### Crystals that contain oxygen and their minimum direct gaps

For this table we took 9 crystals that contain oxygen and ran PBE calculations in GPAW 26.7.0 to get their minimum direct gaps. Unlike the other columns, the mean atomic mass needed no calculation, since the formula fixed it.

```
crystal     structure  minimum direct gap (eV)  mean atomic mass (u)
Nb2Cu2O7         C2/m                      1.0                  38.6
SO3              R-3c                      1.4                  20.0
Na2Bi2SeO3       Imm2                      1.7                  73.9
Y2TaNbO8         C222                      2.1                  48.3
Ba3HfTi2O9       Cmmm                      2.2                  55.3
HfTiO4           Pmma                      2.2                  48.4
Bi2SiO5        Cmc2_1                      2.7                  65.8
HfSi2SnO8          P2                      3.3                  40.1
TiGeO4           P2_1                      4.0                  30.7
```

Here mean atomic mass did not follow minimum direct gap in either direction in any clear way. For minimum direct gap, the range ran from 1.0 eV for Nb2Cu2O7 up to 4.0 eV for TiGeO4.

Calculations of this sort did not show which of these crystals can be made, and some of them have only ever existed on paper.